## Films that contain calcium: calculated band gap and ionisation energy

Calculated values of the band gap and ionisation energy are reported for 7 films that contain calcium. The unnamed code was used throughout, with HSE06 as the method.

| crystal | crystal structure | film | band gap (eV) | ionisation energy (eV) |
|---|---|---|---|---|
| CaF2(311) | fluorite | 16.3 Å | 7.608 | 8.81 |
| Ca2Ge3O8(110) | C2/m | 15.4 Å | 4.870 | 7.87 |
| CaWO4(101) | I4_1/a | 9.5 Å | 6.046 | 7.22 |
| CaSnO3(10-11) | R-3 | 18.2 Å | 3.794 | 6.03 |
| CaO2(010) | C2/c | 7.1 Å | 3.877 | 5.09 |
| Ca2PtO4(100) | Pbam | 5.7 Å | 1.389 | 4.88 |
| SrCa4O5(010) | C2/m | 5.1 Å | 2.496 | 3.94 |

Among the crystals considered, CaF2(311) has the highest ionisation energy, at 8.81 eV, while the lowest ionisation energy, 3.94 eV, is obtained for SrCa4O5(010). In most cases, the band gap is larger where the ionisation energy is higher. An exception is found for Ca2Ge3O8(110) and CaWO4(101). The ionisation energy of Ca2Ge3O8(110) is higher (7.87 eV against 7.22 eV), yet its band gap is smaller (4.870 eV against 6.046 eV).